## Crystals of space group Pm, band gaps from calculation

The table lists the band gaps of 18 crystals of space group Pm, calculated with LDA in ABINIT 10.8.3. The calculations used structures relaxed at the r2SCAN level. Unlike the other columns, the mean atomic mass follows from the chemical formula rather than from calculation.

| crystal | mean atomic mass (u) | band gap (eV) |
|---|---|---|
| Si5SnN8 | 27 | 3.03 |
| ScAlGa2N4 | 33 | 2.78 |
| Si3Ge2SnN8 | 33 | 2.58 |
| SiGe4SnN8 | 39 | 1.94 |
| Al2GaInN4 | 37 | 1.73 |
| Al3GaP4 | 34 | 1.49 |
| ScAl2GaP4 | 37 | 1.38 |
| Al2GaInP4 | 45 | 1.37 |
| ScAl4Ga2InP8 | 41 | 0.99 |
| AlGaIn2P4 | 56 | 0.97 |
| B4PN3 | 15 | 0.96 |
| Al4PN3 | 23 | 0.56 |
| MgZnCd2O4 | 47 | 0.50 |
| GaIn3P4 | 67 | 0.44 |
| AlIn3N4 | 53 | 0.41 |
| WSnO5 | 55 | 0.35 |
| In4PN3 | 67 | 0.00 |
| GaInSb2N4 | 61 | 0.00 |

Despite similar band gap (0.97 eV for AlGaIn2P4, 0.96 eV for B4PN3), the mean atomic mass differs markedly: 56 u against 15 u. The data show a general trend of mean atomic mass falling with increasing band gap.

For SiGe4SnN8 and B4PN3 the trend does not hold: SiGe4SnN8 has the larger band gap (1.94 eV, 0.96 eV for B4PN3), and its mean atomic mass of 39 u is higher than the 15 u of B4PN3. A further deviation occurs for Al2GaInN4 and Al4PN3. With band gap values of 1.73 eV and 0.56 eV, Al2GaInN4 has the larger band gap, yet its mean atomic mass (37 u) is higher than that of Al4PN3 (23 u). The 3 crystals that contain silicon have a mean band gap of 2.52 eV, against 0.93 eV for the remainder.